For 11 point defects in crystals that contain oxygen, outward shift of the neighbours, defect formation energy and maximum shift of a host atom were calculated with MACE-MPA-0+D3(BJ), using MACE. The results are tabulated below.

```
crystal	crystal structure	defect	mean outward shift of neighbours (Å)	defect formation energy (eV)	max. shift of a host atom (Å)
ZrHf3O8	I-42m	Zr-on-Hf antisite (site 1 of 2), cell of 24 atoms	0.029	0.63	0.0
BaSrZrGeO6	F-43m	Sr-on-Ba antisite, cell of 40 atoms	-0.036	-0.37	0.0
LiHO	–	H vacancy, sheet, cell of 23 atoms	0.093	3.32	0.1
PtO2	Pnnm	Pt vacancy, cell of 23 atoms	0.002	1.66	0.1
Zn2Sn3O8	P6_3mc	Zn vacancy (4-fold site), cell of 25 atoms	0.079	5.39	0.1
Li2TaNbO6	R3	Li vacancy (site 2 of 2), cell of 39 atoms	0.092	4.44	0.1
ScAlIn2O6	P-6m2	Sc vacancy, cell of 39 atoms	0.047	12.41	0.1
Ba2ScTaO6	P4/mmm	Ba vacancy, cell of 29 atoms	0.065	8.01	0.1
KBa3Ru2O9	P6_3/mmc	O vacancy (6-fold site), cell of 29 atoms	-0.072	2.95	0.3
Zn3AlInO6	R3m	O vacancy (site 6 of 6), cell of 32 atoms	-0.170	4.77	0.4
ZrHfTi2O8	Pm	Hf-on-Ti antisite (site 1 of 2), cell of 24 atoms	0.078	-1.21	0.4
```

At the top of the outward shift of the neighbours range is the H vacancy in LiHO with 0.093 Å. At the bottom is the O vacancy in Zn3AlInO6 with −0.170 Å. Outward shift of the neighbours and defect formation energy show no clear relation in this table. The outward shift of the neighbours of the Zn vacancy in Zn2Sn3O8 and the Hf-on-Ti antisite in ZrHfTi2O8 is almost equal, 0.079 Å and 0.078 Å. Their defect formation energy differs clearly: 5.39 eV against −1.21 eV. Neutral defects only. Each energy assumes atoms are exchanged with the pure elements.